# Calculated bulk modulus and band gap for crystals that contain tellurium

The table below contains 11 crystals that contain tellurium. For each of them it gives the bulk modulus and band gap, which were calculated with r2SCAN using the unnamed plane-wave code.

| crystal | structure | bulk modulus (GPa) | band gap (eV) |
|---|---|---|---|
| MgCdTe2 | P-4m2 | 38.8 | 2.002 |
| MgGa2Te4 | I-4 | 29.6 | 1.847 |
| GePb4Te5 | R-3m | 43.7 | 0.889 |
| SnPb3Te4 | Cmmm | 42.5 | 0.634 |
| HgZnTe2 | P6_3mc | 43.9 | 0.391 |
| GeTe | rock salt | 52.4 | 0.183 |
| PtTe2 | Pa-3 | 98.2 | 0.000 |
| LaTe | rock salt | 58.1 | 0.000 |
| Zr12MnNiTe4 | P-62m | 119.6 | 0.000 |
| Sn4Te3S5 | R3m | 36.8 | 0.000 |
| GaTe | rock salt | 54.0 | 0.000 |

As a general tendency, the band gap is smaller where the bulk modulus is higher. HgZnTe2 and Sn4Te3S5 go against this tendency. The bulk modulus of HgZnTe2 (43.9 GPa) is higher than that of Sn4Te3S5 (36.8 GPa), yet its band gap (0.391 eV) is larger than the band gap of Sn4Te3S5 (0.000 eV).